# Table of minimum direct gaps for crystals that contain zirconium

Here 12 crystals that contain zirconium are listed with minimum direct gaps. These values were calculated in ABINIT with PBEsol. The structures used here come from an earlier relaxation with PBE. No calculation enters the mean atomic mass. It is fixed by the composition.

```
crystal             mean atomic mass (u)  minimum direct gap (eV)
ZrPbS3 (P4mm)                       78.9                    1.713
ZrSnPb2O6 (R3m)                     72.0                    2.876
Ba2ZrO4 (I4/mmm)                    61.4                    3.167
Zr2SnPbO6 (P4/mmm)                  60.4                    1.988
Sr2ZrPbO6 (Amm2)                    57.0                    1.032
ZrRuN2 (R-3m)                       55.1                    0.652
CaZr2PbO6 (P4/mmm)                  52.6                    2.795
Ba3ZrTi2O9 (Cmmm)                   49.5                    2.100
ZrAl2PbO6 (R32)                     44.8                    2.857
CaZr2SnO6 (P4/mmm)                  43.7                    2.584
ZrO2 (Pbcn)                         41.1                    4.174
ZrSiO4 (Cmmm)                       30.6                    1.331
```

At 4.174 eV, ZrO2 has the largest minimum direct gap in the table. At the other end stands ZrRuN2, with 0.652 eV. No clear link between the mean atomic mass and the minimum direct gap appears in these data. Some crystals in this set exist only on paper. Calculations of this kind cannot tell which ones can be made.